**Point defects in crystals that contain tantalum compared by distance to the site's neighbours and change in volume per atom**

This table holds distance to the site's neighbours and change in volume per atom for 10 point defects in crystals that contain tantalum. The values come from PBE+D3(BJ) calculations in VASP 6.6.1.

```json
[
  {"crystal": "TaMoTe2S2", "crystal structure": "P3m1", "defect": "25% Bi", "mean distance to neighbours (Å)": 2.977, "change in volume (%)": 0.23},
  {"crystal": "TaMoSe4", "crystal structure": "P-3m1", "defect": "I-doped, cell of 36 atoms", "mean distance to neighbours (Å)": 2.799, "change in volume (%)": 1.01},
  {"crystal": "TaS2", "crystal structure": "CdI2 type", "defect": "25% Bi", "mean distance to neighbours (Å)": 2.686, "change in volume (%)": 11.57},
  {"crystal": "TaNbSe2S2", "crystal structure": "P3m1", "defect": "8.33% Br", "mean distance to neighbours (Å)": 2.645, "change in volume (%)": 0.60},
  {"crystal": "TaSnSe2S2", "crystal structure": "P3m1", "defect": "25% Cl", "mean distance to neighbours (Å)": 2.621, "change in volume (%)": -0.17},
  {"crystal": "Ta2CuS4", "crystal structure": "P3m1", "defect": "Se-doped, cell of 28 atoms", "mean distance to neighbours (Å)": 2.585, "change in volume (%)": 0.89},
  {"crystal": "TaSe2", "crystal structure": "CdI2 type", "defect": "12.5% P, −3% biaxial strain in the (0001) plane", "mean distance to neighbours (Å)": 2.458, "change in volume (%)": -1.97},
  {"crystal": "TaWS4", "crystal structure": "P-3m1", "defect": "Nb-doped, cell of 36 atoms", "mean distance to neighbours (Å)": 2.451, "change in volume (%)": -0.16},
  {"crystal": "TaW3Se8", "crystal structure": "P-6m2", "defect": "4.17% P", "mean distance to neighbours (Å)": 2.420, "change in volume (%)": -0.69},
  {"crystal": "TaTeS", "crystal structure": "P-6m2", "defect": "25% N", "mean distance to neighbours (Å)": 2.091, "change in volume (%)": -5.33}
]
```

The change in volume per atom is largest for TaS2 with 25% Bi (11.57 %) and smallest for TaTeS with 25% N (-5.33 %). Crystals with a larger distance to the site's neighbours mostly have a larger change in volume per atom. Compare TaMoTe2S2 with 25% Bi and TaS2 with 25% Bi: the distance to the site's neighbours is 2.977 Å against 2.686 Å, the change in volume per atom 0.23 % against 11.57 %, so TaMoTe2S2 with 25% Bi combines a larger distance to the site's neighbours with a change in volume per atom that is smaller.